Calculated densities of crystals that contain oxygen

Below are 10 crystals that contain oxygen with their densities. The values come from calculations with PET-OMat-S, run in UPET. The mean atomic mass is fixed by the formula. It is not an output of the calculations.

```
crystal,mean atomic mass (u),density (g/cm³)
SiGeO4 (P-42_1m),27.5,5.14
ZnSiO3 (C2/m),28.3,4.78
SeO2 (P4_12_12),37.0,3.77
ZrHfTiVO8 (Cmm2),41.4,5.85
MoTeO4 (Cmmm),47.9,6.00
Ba3ZrTi2O9 (Cmm2),49.5,5.85
Ta3NbO10 (Amm2),56.8,5.31
Ta3VN4O4 (Cm),59.5,7.46
HfGeO3 (Amm2),59.8,7.03
Ag2PdO2 (Immm),70.8,8.22
```

Ag2PdO2 has the highest density in the table, 8.22 g/cm³. SeO2 has the lowest density, 3.77 g/cm³. The mean atomic mass and the density tend to go together. A higher mean atomic mass usually comes with a higher density. Compare SeO2 and SiGeO4. The mean atomic mass is higher for SeO2 (37.0 u) than for SiGeO4 (27.5 u). The density is lower for SeO2 (3.77 g/cm³) than for SiGeO4 (5.14 g/cm³). SeO2 is less dense than SiGeO4, although its atoms are heavier. The reason is the room they take. The volume per atom is 16.3 Å³ for SeO2, against 8.9 Å³ for SiGeO4. Density is mean atomic mass over volume per atom. Ta3NbO10 and MoTeO4 break the tendency too. Ta3NbO10 has the higher mean atomic mass, 56.8 u against 47.9 u. Yet its density is lower: 5.31 g/cm³ against 6.00 g/cm³. Although its atoms are heavier, Ta3NbO10 is less dense than MoTeO4. The volume per atom decides this. It is 17.8 Å³ for Ta3NbO10 and 13.3 Å³ for MoTeO4. Density equals mean atomic mass over volume per atom. Some of these crystals exist only on paper. Calculations of this kind do not show which ones can be made.